We calculate the bulk modulus, Debye temperature, volume per atom and formation energy of 14 crystals that contain titanium with PET-OMAD-S, using UPET 0.3.1, and collect the results in the table below. Whether all of these crystals can be made is a question these calculations do not answer. Some exist only on paper.

```
crystal,structure,bulk modulus (GPa),elastic Debye temperature (K),volume per atom (Å³),formation energy (eV/atom)
TiTa2W3,P2/m,216,242,16.2,-0.032
TiZnCuAgS4,I-4,78,267,19.6,-0.718
TiVRe,Imma,197,322,15.1,-0.242
TiMo3,R-3m,217,373,15.3,-0.117
TiPdSi2,Pmc2_1,146,379,14.5,-0.558
TiNbIr6,P-6m2,319,407,14.4,-0.661
TiMoSi2,P-6m2,158,466,14.6,-0.434
TiAlWC,P6_3mc,171,512,13.2,-0.514
Zr2HfTiSi8,Amm2,129,536,15.6,-0.705
Ti2NbAl5,P4/mmm,107,537,15.8,-0.361
TiTaNbAl9,Cm,113,548,15.6,-0.381
TiMoCN,P3m1,283,722,10.0,-0.646
ZrTiCN,P4/mmm,234,750,11.0,-1.443
HfTi2B6,R-3m,224,895,8.9,-1.080
```

TiNbIr6 has the highest bulk modulus in the table, 319 GPa, and TiZnCuAgS4 has the lowest, 78 GPa. Sort the table by volume per atom, and the bulk modulus mostly decreases along it.

Compare TiTa2W3 and TiPdSi2: the volume per atom is 16.2 Å³ for TiTa2W3 and 14.5 Å³ for TiPdSi2, while the bulk modulus is 216 GPa and 146 GPa. So TiTa2W3 has the larger volume per atom but a higher bulk modulus. Split the table into the 3 crystals that contain aluminium and the rest. The mean bulk modulus is 130 GPa in the first group and 200 GPa in the second.